### Results for crystals of space group Imm2: longitudinal speed of sound, maximum zone-centre phonon frequency without LO shift, Poisson's ratio and Debye temperature

Below are the longitudinal speed of sound, maximum zone-centre phonon frequency without LO shift, Poisson's ratio and Debye temperature of 7 crystals of space group Imm2. All values come from calculations with PET-OMAD-S in UPET.

```
crystal    longitudinal speed of sound (km/s)  max. phonon at Γ, no LO shift (cm⁻¹)  Poisson's ratio  elastic Debye temperature (K)
AlGaInP3                                 5.65                                   422            0.290                            365
Ga5Bi3P2                                 3.57                                   328            0.290                            217
AlGaInAs3                                4.54                                   353            0.287                            284
AlGaInSb3                                3.85                                   313            0.279                            226
Al3Sb2P                                  5.15                                   406            0.276                            322
ZrHfTiN3                                 6.86                                   583            0.256                            586
HfTaVC3                                  6.38                                   711            0.249                            554
```

The highest maximum zone-centre phonon frequency without LO shift belongs to HfTaVC3, at 711 cm⁻¹. The lowest maximum zone-centre phonon frequency without LO shift belongs to AlGaInSb3, at 313 cm⁻¹. Crystals with a higher maximum zone-centre phonon frequency without LO shift tend to have a higher Debye temperature as well, though not without exception. Not every pair follows the tendency. Ga5Bi3P2 has the higher maximum zone-centre phonon frequency without LO shift (328 cm⁻¹, compared with 313 cm⁻¹ for AlGaInSb3), yet its Debye temperature is lower (217 K, compared with 226 K). A mean maximum zone-centre phonon frequency without LO shift of 354 cm⁻¹ is found for the 4 crystals that contain gallium, against 567 cm⁻¹ for the remaining ones.